Crystals of space group Cm compared by mean nearest-neighbour distance and density

The table lists the mean nearest-neighbour distance and density of 14 crystals of space group Cm, calculated with PET-MAD-S 1.6 in UPET. The column for mean atomic mass is derived from the formula alone.

| crystal | mean nearest-neighbour distance (Å) | mean atomic mass (u) | density (g/cm³) |
|---|---|---|---|
| Hg4TeSe3 | 2.7008 | 145.86 | 7.76 |
| SrHfSb6 | 2.9445 | 124.58 | 7.19 |
| In2SbN | 2.3418 | 91.35 | 6.48 |
| HfMoO5 | 1.8378 | 50.63 | 5.85 |
| Cd5PbTeSe5 | 2.6864 | 107.64 | 5.80 |
| Ga2B3Sb2N3 | 1.7547 | 45.74 | 5.55 |
| Ga2B3As2N3 | 1.7348 | 36.37 | 5.51 |
| Sc3AlGa3N7 | 2.0816 | 33.50 | 5.49 |
| Ga2In2SbAsP2 | 2.4695 | 78.46 | 5.09 |
| Al2Ga2AsN3 | 2.0008 | 38.79 | 4.85 |
| AlGa3As3P | 2.4141 | 61.49 | 4.60 |
| Ga2B3P2N3 | 1.7222 | 27.58 | 4.45 |
| Si6GeSnC8 | 1.8975 | 28.50 | 4.21 |
| Al7InP4N4 | 2.0458 | 30.23 | 3.27 |

- SrHfSb6 has the largest mean nearest-neighbour distance in the table (2.9445 Å), and Ga2B3P2N3 has the smallest (1.7222 Å).
- Where the mean nearest-neighbour distance is larger, the mean atomic mass is mostly higher as well.
- Compare Sc3AlGa3N7 and HfMoO5: the mean nearest-neighbour distance is 2.0816 Å against 1.8378 Å, the mean atomic mass 33.50 u against 50.63 u, so Sc3AlGa3N7 combines a larger mean nearest-neighbour distance with a mean atomic mass that is lower.
- The tendency also fails for Al7InP4N4 and Ga2B3Sb2N3. Although the mean nearest-neighbour distance of Al7InP4N4 is larger (2.0458 Å against 1.7547 Å), its mean atomic mass is lower (30.23 u against 45.74 u for Ga2B3Sb2N3).
- In the series Ga2B3P2N3 1.7222 Å, Ga2B3As2N3 1.7348 Å, Ga2B3Sb2N3 1.7547 Å, one element moves down its group, and the mean nearest-neighbour distance rises at each step.